**Computed mean nearest-neighbour distance, formation energy and density for a set of crystals of space group P-43m**

The table lists the mean nearest-neighbour distance, formation energy and density of 7 crystals of space group P-43m, which I calculated with SevenNet-0 in SevenNet 0.13.0. I list the mean atomic mass for reference. It comes from the formula, not from the calculations.

```
crystal      mean atomic mass (u)  mean nearest-neighbour distance (Å)  formation energy (eV/atom)  density (g/cm³)
Ti4Ni3PtGe4                    71                                2.476                       -0.72             7.41
CdNiCu3Se4                     75                                2.423                       -0.17             5.82
GeSn4C3                        73                                2.271                        0.79             6.45
ZrNF                           41                                2.218                       -2.36             5.55
Ti4HF7                         27                                2.130                       -2.35             4.18
Al4AsN3                        28                                2.032                       -0.78             3.45
Be4Te3O                        54                                1.988                       -0.70             5.16
```

Crystals with a larger mean nearest-neighbour distance mostly have a higher density as well. One exception is CdNiCu3Se4: its mean nearest-neighbour distance is larger than that of GeSn4C3 (2.423 Å against 2.271 Å), yet its density is lower (5.82 g/cm³ against 6.45 g/cm³). At the top of the range in mean nearest-neighbour distance is Ti4Ni3PtGe4 with 2.476 Å, at the bottom Be4Te3O with 1.988 Å.